The table below lists the calculated effective hole mass, minimum optical phonon frequency, maximum zone-centre phonon frequency without LO shift and volume per atom of 7 crystals of space group P2_1/c, obtained with PBE in VASP.

```
crystal   hole mass (mₑ)  min. optical phonon at Γ (cm⁻¹)  max. phonon at Γ, no LO shift (cm⁻¹)  volume per atom (Å³)
TiGeO4              1.81                              -31                                 768.2                10.233
Y2ZrCdO6            1.32                               19                                 685.4                14.140
CaMgTe4             0.54                               35                                 206.7                33.050
LaAgTeSe            0.28                               40                                 164.6                27.148
HfGeO4              1.87                               65                                 773.3                11.183
TaNO                1.21                              125                                 809.2                10.893
TiO2                1.03                              130                                 759.5                 9.966
```

Reading down the column, HfGeO4 has the largest effective hole mass, 1.87 mₑ, and LaAgTeSe the smallest, 0.28 mₑ. Effective hole mass and maximum zone-centre phonon frequency without LO shift tend to move together here, a larger effective hole mass mostly coming with a higher maximum zone-centre phonon frequency without LO shift. Compare TiGeO4 with TaNO. With 1.81 mₑ against 1.21 mₑ, TiGeO4 has the larger effective hole mass, and still its maximum zone-centre phonon frequency without LO shift is lower: 768.2 cm⁻¹ against 809.2 cm⁻¹. In the table, a negative frequency stands for an imaginary one. An imaginary frequency means that the structure is not stable in this form.